Crystals of space group P4/mmm: degree of spin polarisation near the Fermi level and density of states near the Fermi level

The values in the table are computed ones: the degree of spin polarisation near the Fermi level and density of states near the Fermi level of 9 crystals of space group P4/mmm, from RPBE runs in GPAW 26.7.0. The crystal structures were relaxed beforehand with PBEsol, a different method from the one used for these values. Unlike the other columns, the mean atomic mass needs no calculation. It follows from the formula.

<table>
<tr><th>crystal</th><th>mean atomic mass (u)</th><th>degree of spin polarisation (%)</th><th>DOS within 0.2 eV of the Fermi level (states/eV per atom)</th></tr>
<tr><td>BaMnAu2</td><td>147</td><td>42.94</td><td>0.65</td></tr>
<tr><td>Al2CoPt</td><td>77</td><td>23.82</td><td>0.31</td></tr>
<tr><td>ZnCo2Sn</td><td>75</td><td>19.62</td><td>0.58</td></tr>
<tr><td>InCo6BiN2</td><td>71</td><td>60.81</td><td>0.72</td></tr>
<tr><td>FeNi</td><td>57</td><td>34.85</td><td>0.61</td></tr>
<tr><td>ScInCo6N2</td><td>54</td><td>21.68</td><td>0.57</td></tr>
<tr><td>BaYMn2O5</td><td>46</td><td>15.87</td><td>0.26</td></tr>
<tr><td>La2AlFeO6</td><td>46</td><td>58.02</td><td>0.26</td></tr>
<tr><td>La2VAlO6</td><td>45</td><td>82.54</td><td>0.22</td></tr>
</table>

The degree of spin polarisation near the Fermi level spans the range from 15.87 % for BaYMn2O5 to 82.54 % for La2VAlO6. For this set of crystals there is no obvious connection between the mean atomic mass and the degree of spin polarisation near the Fermi level. For the 3 crystals that contain aluminium, the degree of spin polarisation near the Fermi level averages 54.79 %, compared with 32.63 % for all the others.